Computed volume per atom, density and Fermi velocity across crystals that contain lead

Calculations with optB86b-vdW, carried out in VASP, give the volume per atom, density and Fermi velocity of the 10 crystals that contain lead listed below.

| crystal | volume per atom (Å³) | density (g/cm³) | mean Fermi velocity (×10⁵ m/s) |
|---|---|---|---|
| VGe2Pb (P4/mmm) | 23.9 | 7.015 | 4.300 |
| GePb2C (R3m) | 25.9 | 8.007 | 5.534 |
| SiPb3 (R3m) | 36.1 | 7.481 | 5.950 |
| LiPb (Fd-3m) | 25.3 | 7.023 | 6.254 |
| GePb (zinc blende) | 33.0 | 7.047 | 8.236 |
| GaPb (I-4m2) | 25.8 | 8.916 | 10.316 |
| In3Pb (Cmmm) | 27.7 | 8.263 | 10.560 |
| Zn2SnPb (Pm) | 22.4 | 8.455 | 11.289 |
| GaPb (R-3m) | 25.9 | 8.886 | 12.146 |
| GaPb (CsCl type) | 25.2 | 9.115 | 13.508 |

Where the density is higher, the Fermi velocity is mostly higher too. GePb2C and LiPb run against this tendency: the density of GePb2C is higher (8.007 g/cm³ against 7.023 g/cm³), yet its Fermi velocity is lower (5.534 ×10⁵ m/s against 6.254 ×10⁵ m/s). Averaged over the 3 crystals that contain gallium, the density is 8.972 g/cm³. For the remaining crystals the mean is 7.613 g/cm³. With 9.115 g/cm³, GaPb (CsCl type) shows the highest density of the set, whereas VGe2Pb, at 7.015 g/cm³, shows the lowest density. Close in density (7.015 g/cm³ and 7.047 g/cm³), the crystals VGe2Pb and GePb are far apart in Fermi velocity, at 4.300 ×10⁵ m/s and 8.236 ×10⁵ m/s.